For 9 crystals with the wurtzite structure, the band gaps were calculated at the PBE0 level in VASP 6.6.1. The results are tabulated below. All calculations used structures previously relaxed at the PBEsol level. The mean atomic mass listed was obtained from the formula of each crystal.

```
crystal	band gap (eV)	mean atomic mass (u)
ZnTe	3.0	96.5
InAs	1.1	94.9
AlSb	2.3	74.4
AlAs	3.1	51.0
GaP	2.9	50.3
GaN	3.9	41.9
AlP	3.4	29.0
AlN	6.3	20.5
SiC	3.9	20.0
```

A larger band gap mostly went together with a lower mean atomic mass. The trend did not hold for ZnTe compared with AlSb. Although ZnTe had the larger band gap (3.0 eV versus 2.3 eV), its mean atomic mass (96.5 u) was higher than that of AlSb (74.4 u). Down the series AlN 6.3 eV, AlP 3.4 eV, AlAs 3.1 eV, AlSb 2.3 eV, only one element changed, and the band gap went down with each step.